This entry records band gap, effective electron mass and effective hole mass of 9 crystals that contain aluminium. The values were calculated with PBEsol, using GPAW 26.7.0. The structures used here came from an earlier relaxation with PBE.

```
crystal             band gap (eV)  electron mass (mₑ)  hole mass (mₑ)
AlInP2 (P3m1)                1.04               0.377            0.26
Ca2TaAlO6 (P4/mmm)           1.63               0.402            1.20
Al3Ga3In2N8 (Cm)             1.26               0.168            0.52
Al3InO6 (Cm)                 2.37               0.319            5.58
LaAl2BiO6 (P-3m1)            2.12               0.451            1.96
YAl4N5 (I4/m)                2.37               0.396            0.45
BaZrAl2O6 (P4/mmm)           1.64               0.600            0.81
AlGaBP3 (C222_1)             1.11               0.337            0.31
Al3As2P (P3m1)               1.28               0.321            0.28
```

Of the crystals listed, Al3InO6 had the largest effective hole mass, 5.58 mₑ, and AlInP2 the smallest effective hole mass, 0.26 mₑ. Where the band gap was larger, the effective hole mass was mostly larger too. The comparison of YAl4N5 with Ca2TaAlO6 ran the other way. With 2.37 eV against 1.63 eV, YAl4N5 had the larger band gap, yet its effective hole mass of 0.45 mₑ was smaller than the 1.20 mₑ of Ca2TaAlO6.